Crystals that contain oxygen compared by maximum zone-centre phonon frequency without LO shift, band gap, formation energy and elastic constant C12

For each of 6 crystals that contain oxygen the table gives maximum zone-centre phonon frequency without LO shift, band gap, formation energy and elastic constant C12 from vdW-DF calculations run in SIESTA.

\begin{tabular}{lrrrr}
\hline
crystal & max. phonon at Γ, no LO shift (cm⁻¹) & band gap (eV) & formation energy (eV/atom) & C12 (GPa) \\
\hline
NaReO4 (I4\_1/amd) & 960.97 & 3.808 & -2.089 & 8.26 \\
Li2TaNbO6 (R-3) & 850.59 & 2.634 & -2.857 & 45.98 \\
MgTaO3 (cubic perovskite) & 614.60 & 0.000 & -2.553 & 98.05 \\
TaZnO3 (cubic perovskite) & 518.65 & 0.000 & -2.264 & 100.93 \\
TaCdO3 (cubic perovskite) & 509.15 & 0.000 & -2.317 & 107.21 \\
TaHgO3 (cubic perovskite) & 437.60 & 0.000 & -2.247 & 117.19 \\
\hline
\end{tabular}

TaHgO3 has the highest elastic constant C12 in the table (117.19 GPa), and NaReO4 has the lowest elastic constant C12 (8.26 GPa). Sorting the table by elastic constant C12 sorts it by maximum zone-centre phonon frequency without LO shift in reverse, without a single exception. In the series TaZnO3 100.93 GPa, TaCdO3 107.21 GPa, TaHgO3 117.19 GPa, where one element moves down its group, the elastic constant C12 rises at each step.